### Calculated band gap, density of states near the Fermi level and surface energy, films with (11-20) faces

This entry records the band gap, density of states near the Fermi level and surface energy of 11 films with (11-20) faces. The values came from PBE calculations run in GPAW.

```
crystal         crystal structure    film  band gap (eV)  DOS within 0.2 eV of the Fermi level (states/eV per atom)  surface energy (J/m²)
Re(11-20)                     hcp   5.5 Å          0.000                                                       0.99                   3.26
CoAg(11-20)                  R-3m   4.1 Å          0.000                                                       1.00                   1.20
AgSbTe2(11-20)               R-3m   6.5 Å          0.000                                                       0.45                   0.36
PdTeSe(11-20)                P3m1   7.9 Å          0.000                                                       0.52                   0.60
HfAl(11-20)               WC type  10.7 Å          0.000                                                       0.64                   1.39
ScAuGe(11-20)              P6_3mc   6.5 Å          0.000                                                       0.50                   1.26
VAlC2(11-20)                 P3m1   5.1 Å          0.000                                                       0.39                   1.74
VWCN(11-20)                   R3m   7.6 Å          0.000                                                       0.62                   2.20
Ti2CN(11-20)                 R-3m   6.1 Å          0.000                                                       0.56                   3.10
LiYGa4(11-20)               P-6m2   6.5 Å          0.000                                                       0.62                   1.00
CoIrSi4(11-20)               R-3m   7.8 Å          0.000                                                       0.51                   1.45
```

No clear tendency linked the density of states near the Fermi level to the surface energy among these crystals. For the 3 crystals that contain carbon, the mean surface energy came to 2.35 J/m². For the remaining crystals it came to 1.31 J/m².